Table of longitudinal speed of sound, volume per atom and Poisson's ratio for crystals of space group R3

Listed below are 15 crystals of space group R3 together with their longitudinal speed of sound, volume per atom and Poisson's ratio, as obtained from calculations with r2SCAN in the unnamed code.

```
crystal      longitudinal speed of sound (km/s)  volume per atom (Å³)  Poisson's ratio
Al3GaO6                                    9.77                 8.772            0.256
Si13C                                      9.27                18.364            0.209
Al3InO6                                    8.72                 9.423            0.268
MgHfAl2O6                                  7.52                 9.703            0.264
LuSc2AlO6                                  7.43                11.284            0.300
LuAlGa2O6                                  6.70                10.136            0.302
HfTiNi2O6                                  6.56                10.598            0.310
MgHf2ZnO6                                  5.70                11.500            0.325
LaScFeBiO6                                 5.48                12.932            0.282
Gd3GaO6                                    5.32                13.530            0.326
LiTaNbAgO6                                 5.20                11.624            0.299
Mg6Se5S                                    4.92                25.655            0.343
PdPt3Te3Se5                                3.83                21.640            0.373
PdPt3Te5Se3                                3.74                22.760            0.370
Y3Au3Se4S2                                 3.24                26.251            0.368
```

The data suggest an inverse link between longitudinal speed of sound and Poisson's ratio, in the sense that a lower Poisson's ratio is mostly found together with a higher longitudinal speed of sound. The trend does not hold for all pairs. The longitudinal speed of sound of LuAlGa2O6 is higher than that of LaScFeBiO6 (6.70 km/s against 5.48 km/s), but its Poisson's ratio is higher (0.302 against 0.282).

For the rest of the table the mean longitudinal speed of sound is 7.06 km/s, whereas for the 4 crystals that contain selenium it is 3.93 km/s. Among the entries, Al3GaO6 has the highest longitudinal speed of sound, at 9.77 km/s, and Y3Au3Se4S2 has the lowest longitudinal speed of sound, at 3.24 km/s.